### A comparison of formation energies across crystals that contain tungsten

For this report I calculated the formation energies of 12 crystals that contain tungsten, using r2SCAN in VASP, and the results are gathered in the table below. The mean atomic mass in the table is not a calculated result, as it follows directly from the chemical formula.

| crystal | mean atomic mass (u) | formation energy (eV/atom) |
|---|---|---|
| CoW2Si3Ge3 (I4mm) | 81.0 | 0.03 |
| WSnTe4 (P2/m) | 135.5 | -0.01 |
| Ta2W2Si7Ge (Imm2) | 83.2 | -0.28 |
| W2MoSi6 (C222) | 70.2 | -0.30 |
| TiAl6W (Cmmm) | 49.2 | -0.34 |
| Ta2WSi6 (C222) | 79.4 | -0.37 |
| CsWN2F (P4/mmm) | 72.8 | -0.73 |
| K2WCl6 (Fm-3m) | 52.7 | -1.53 |
| WO2 (Pnma) | 71.9 | -1.84 |
| VWO4 (Pnc2) | 49.8 | -2.40 |
| BaCaCoWO6 (F-43m) | 51.6 | -2.55 |
| Ta2NbWO8 (Pmmm) | 63.9 | -2.60 |

- The formation energy ranges from -2.60 eV/atom for Ta2NbWO8 up to 0.03 eV/atom for CoW2Si3Ge3.
- Broadly speaking, the mean atomic mass and the formation energy rise together, though there are some exceptions.
- WO2 and TiAl6W are a case where the tendency fails, since WO2 has the higher mean atomic mass (71.9 u compared with 49.2 u) but a formation energy that is lower (-1.84 eV/atom compared with -0.34 eV/atom).
- A further exception is found with Ta2WSi6 and W2MoSi6. Here Ta2WSi6 has the higher mean atomic mass (79.4 u against 70.2 u), yet its formation energy is lower than that of W2MoSi6 (-0.37 eV/atom against -0.30 eV/atom).
- For the 4 crystals that contain oxygen, the average formation energy comes to -2.35 eV/atom, against -0.44 eV/atom for the remaining crystals.